The 6 crystals of space group R3m that contain gold in the table come with their Fermi velocity and lattice parameter a. These are LDA results from SIESTA.

```
crystal  mean Fermi velocity (×10⁵ m/s)  a (Å)
GaAuO2                            1.352   3.05
InAuIN                            2.967   3.65
AuBiPI                            5.263   4.20
GaAuAsP                           6.355   3.80
AuSbTe2                           8.780   4.13
InAgAu                           10.440   3.03
```

The table shows no clear link between Fermi velocity and lattice parameter a. The lattice parameter a ranges from 3.03 Å for InAgAu to 4.20 Å for AuBiPI.